**Volume per atom, shear modulus and bulk modulus across crystals of space group Pmm2**

Using MACE 0.3.16 and MACE-MPA-0, the volume per atom, shear modulus and bulk modulus were calculated for 12 crystals of space group Pmm2, as listed in the table below.

| crystal | volume per atom (Å³) | shear modulus (GPa) | bulk modulus (GPa) |
|---|---|---|---|
| FeNi2Rh | 12.184 | 97.48 | 206.02 |
| TiVSi2 | 13.679 | 56.70 | 152.96 |
| ZrCrCu6 | 13.728 | 41.18 | 131.52 |
| CoCu5Sn2 | 14.067 | 39.31 | 116.84 |
| SrHf2PbO6 | 14.430 | 69.60 | 148.63 |
| Ti2CuPd | 15.009 | 31.84 | 135.40 |
| BaSrZr2O6 | 15.139 | 73.69 | 142.54 |
| AgIrW2 | 15.592 | 82.74 | 275.55 |
| ZrPtSiGe | 17.207 | 53.71 | 124.68 |
| Be3CdTe3Se | 24.470 | 31.69 | 62.26 |
| AlInSbAs | 29.435 | 22.67 | 51.81 |
| K2La2BiSb | 36.391 | 14.47 | 30.73 |

As a rule, the volume per atom goes down as the bulk modulus goes up, though not in every case. AgIrW2 and ZrCrCu6 go against this: AgIrW2 has a bulk modulus of 275.55 GPa and ZrCrCu6 one of 131.52 GPa, but the volume per atom is 15.592 Å³ for AgIrW2 and 13.728 Å³ for ZrCrCu6, so that of AgIrW2 is larger. BaSrZr2O6 and CoCu5Sn2 are a further exception. BaSrZr2O6 has the higher bulk modulus (142.54 GPa against 116.84 GPa), yet its volume per atom is larger (15.139 Å³ against 14.067 Å³).